# Calculated mean nearest-neighbour distance and density of crystals of space group R-3m

This exercise uses calculated data for 12 crystals of space group R-3m. The table gives mean nearest-neighbour distance and density, obtained with PET-OMat-S in UPET 0.3.1. The mean atomic masses require no calculation. They are taken from the formulas.

```
crystal    mean nearest-neighbour distance (Å)  density (g/cm³)  mean atomic mass (u)
Pb5Te3Se2                                 3.20            7.888                157.67
GaAgTe2                                   2.92            7.112                108.20
TaWC2                                     2.21           14.882                 97.20
Ba2N                                      2.79            4.373                 96.22
Na3LiI4                                   3.18            3.680                 72.94
Zr3HfS8                                   2.57            5.053                 59.05
LiFe6Si4                                  2.40            5.804                 41.30
Co3NiSi8                                  2.31            4.948                 38.35
LiMnS2                                    2.49            3.238                 31.50
Ti5CN4                                    2.13            5.243                 30.74
MgAl3Si8                                  2.51            2.518                 27.49
Li2FeCoO4                                 1.99            4.763                 24.08
```

For Pb5Te3Se2 the mean nearest-neighbour distance is 3.20 Å, the largest value in the table. For Li2FeCoO4 it is 1.99 Å, the smallest value. The mean nearest-neighbour distance and the mean atomic mass go roughly hand in hand here. A larger mean nearest-neighbour distance generally comes with a higher mean atomic mass. An exception to the trend: MgAl3Si8 has a larger mean nearest-neighbour distance than TaWC2 (2.51 Å against 2.21 Å), but a lower mean atomic mass (27.49 u against 97.20 u). Take Pb5Te3Se2 (mean nearest-neighbour distance 3.20 Å) and Na3LiI4 (mean nearest-neighbour distance 3.18 Å). These values are close. The mean atomic masses, 157.67 u and 72.94 u, are not.